## Crystals that contain mercury: shear modulus, net spin moment per atom, volume per atom and elastic constant C11

The data set covers 6 crystals that contain mercury. For each of them it gives the shear modulus, net spin moment per atom, volume per atom and elastic constant C11, calculated with PBE using the unnamed code.

<table>
<tr><th>crystal</th><th>shear modulus (GPa)</th><th>net moment per atom (μB)</th><th>volume per atom (Å³)</th><th>C11 (GPa)</th></tr>
<tr><td>Co3HgC (Pm-3m)</td><td>92.81</td><td>0.23</td><td>11.40</td><td>355.0</td></tr>
<tr><td>MnHgO3 (cubic perovskite)</td><td>57.15</td><td>0.59</td><td>10.99</td><td>230.8</td></tr>
<tr><td>FeHgPt2 (P4/mmm)</td><td>41.83</td><td>0.91</td><td>16.10</td><td>245.7</td></tr>
<tr><td>MnHgS2 (P-4m2)</td><td>15.93</td><td>1.25</td><td>24.24</td><td>83.1</td></tr>
<tr><td>GdCdHgPt (F-43m)</td><td>15.60</td><td>1.79</td><td>21.82</td><td>98.0</td></tr>
<tr><td>Ba2MnHgS4 (P4/mmm)</td><td>10.91</td><td>0.53</td><td>30.11</td><td>57.6</td></tr>
</table>

Sorting by shear modulus brings out a trend: the elastic constant C11 is mostly higher where the shear modulus is higher, even if not in every case. Against this tendency, MnHgO3 has a higher shear modulus than FeHgPt2 (57.15 GPa against 41.83 GPa) but a lower elastic constant C11 (230.8 GPa against 245.7 GPa). The highest elastic constant C11 in the table belongs to Co3HgC, at 355.0 GPa, and the lowest to Ba2MnHgS4, at 57.6 GPa. For the crystals that contain manganese, 3 in number, the mean elastic constant C11 is 123.8 GPa. The rest come to 232.9 GPa.